### Band gaps of crystals of three elements

This table covers 7 crystals of three elements. Its columns give the band gaps. The numbers come from LDA calculations run in PySCF. The crystal structures were relaxed before these calculations. This was done with another method, PBEsol. One column is different from the others. The mean atomic mass comes from the formula, not from the calculations.

```
crystal	band gap (eV)	mean atomic mass (u)
LiPd2Bi (Heusler)	0.0	107
Cd3HgTe4 (Cm)	0.2	131
HfSiC2 (R3m)	1.1	58
AlInP2 (P-4m2)	1.5	51
K2TiCl6 (Fm-3m)	1.9	38
Sr3CaSe4 (Pm-3m)	2.1	77
SiGeO4 (Cmmm)	2.9	27
```

Now compare the mean atomic mass with the band gap. Crystals with a higher mean atomic mass mostly have a smaller band gap. This is a tendency, not a strict rule. Here is one exception. The mean atomic mass of Sr3CaSe4 is 77 u, and that of AlInP2 is 51 u. So Sr3CaSe4 has the higher mean atomic mass. But the band gap of Sr3CaSe4 is larger: 2.1 eV, compared with 1.5 eV for AlInP2. The band gap is largest for SiGeO4. Its value is 2.9 eV. The band gap is smallest for LiPd2Bi. Its value is 0.0 eV.